The density and volume per atom of 11 crystals that contain nickel were computed with CHGNet 0.3.0 in the chgnet package. The table collects the results. The mean atomic mass needs no calculation. It follows from the formula.

```
crystal               mean atomic mass (u)  density (g/cm³)  volume per atom (Å³)
BeNi (CsCl type)                      33.9              6.4                   8.8
Fe3NiN (Pm-3m)                        48.0              7.6                  10.6
Ni3Cu (Cu3Au type)                    59.9              9.0                  11.0
NiSi (P4/mmm)                         43.4              6.5                  11.1
FeNi (C2/m)                           57.3              8.5                  11.2
ZnNi (CsCl type)                      62.0              8.5                  12.1
Fe2NiPt (Pmm2)                        91.4             12.1                  12.5
NiRu3 (Pmm2)                          90.5             11.3                  13.3
ScNiP (half-Heusler)                  44.9              4.9                  15.3
ScNi (CsCl type)                      51.8              5.4                  15.9
RbNiCl3 (P6_3/mmc)                    50.1              3.2                  25.7
```

Fe2NiPt has the highest density, at 12.1 g/cm³, and RbNiCl3 the lowest, at 3.2 g/cm³. Where the density is higher, the mean atomic mass is usually higher too. For BeNi and RbNiCl3 the order is not as expected. BeNi has a higher density (6.4 g/cm³ against 3.2 g/cm³) and a lower mean atomic mass (33.9 u against 50.1 u). The atoms of RbNiCl3 are heavier than those of BeNi, yet RbNiCl3 is less dense. The reason is the space they occupy. The volume per atom is 25.7 Å³ for RbNiCl3 and 8.8 Å³ for BeNi. A second deviation occurs for Fe3NiN and ScNi. Although the density of Fe3NiN is higher (7.6 g/cm³ against 5.4 g/cm³), its mean atomic mass is lower (48.0 u against 51.8 u). Density is the mean atomic mass divided by the volume per atom. For ScNi, the volume per atom of 15.9 Å³ is above the 10.6 Å³ of Fe3NiN. This more than offsets its heavier atoms, so ScNi is the less dense crystal.